### Computed formation energy and maximum atomic spin moment for crystals of space group Immm

For 7 crystals of space group Immm, I calculated the formation energy and maximum atomic spin moment with PBE as implemented in the unnamed code. The results are collected in the following table.

| crystal | formation energy (eV/atom) | max. spin moment of an atom (μB) |
|---|---|---|
| Zr2TiS6 | -1.14 | 0.2 |
| Mg3Cu2O5 | -1.72 | 0.6 |
| Ni5Pd2 | 0.04 | 0.8 |
| Zr2Ti2VN5 | -1.50 | 1.2 |
| TiVW2O8 | -2.31 | 1.3 |
| TiNb2VO8 | -2.63 | 1.4 |
| ZrCr2N3 | -0.83 | 2.2 |

The smallest maximum atomic spin moment in this set is that of Zr2TiS6 (0.2 μB), and the largest is that of ZrCr2N3 (2.2 μB). The maximum atomic spin moment and the formation energy do not appear to be related in any clear way here.